The table lists the ionisation energy, electron affinity and minimum direct gap of 9 films with (001) faces, calculated with SCAN in VASP. Before the calculations, each structure was relaxed using PBEsol.

```
crystal        crystal structure    film  ionisation energy (eV)  electron affinity (eV)  minimum direct gap (eV)
KF(001)                rock salt  10.6 Å                     6.4                   0.344                     6.05
TiO2(001)               I4_1/amd  19.1 Å                     6.5                   4.771                     2.07
NaF(001)               rock salt   9.3 Å                     7.2                   0.683                     6.55
PbSe(001)              rock salt  15.3 Å                     4.6                   3.712                     0.86
NaCl(001)              rock salt  14.0 Å                     7.1                   1.146                     5.91
LiBr(001)              rock salt  16.2 Å                     6.9                   1.073                     5.85
Zn2Te3O8(001)               C2/c  11.5 Å                     6.1                   2.481                     3.64
SnO2(001)                 rutile   4.8 Å                     6.6                   5.725                     1.14
ZrO2(001)               I4_1/amd   5.3 Å                     6.2                   2.044                     4.26
```

Compared pair by pair, the crystal whose electron affinity is larger usually has the smaller minimum direct gap. TiO2(001) and PbSe(001) go against this tendency. TiO2(001) has the larger electron affinity (4.771 eV against 3.712 eV), yet its minimum direct gap is larger: 2.07 eV against 0.86 eV. Averaged over the 4 crystals that contain oxygen, the electron affinity is 3.755 eV. For the rest it is 1.392 eV.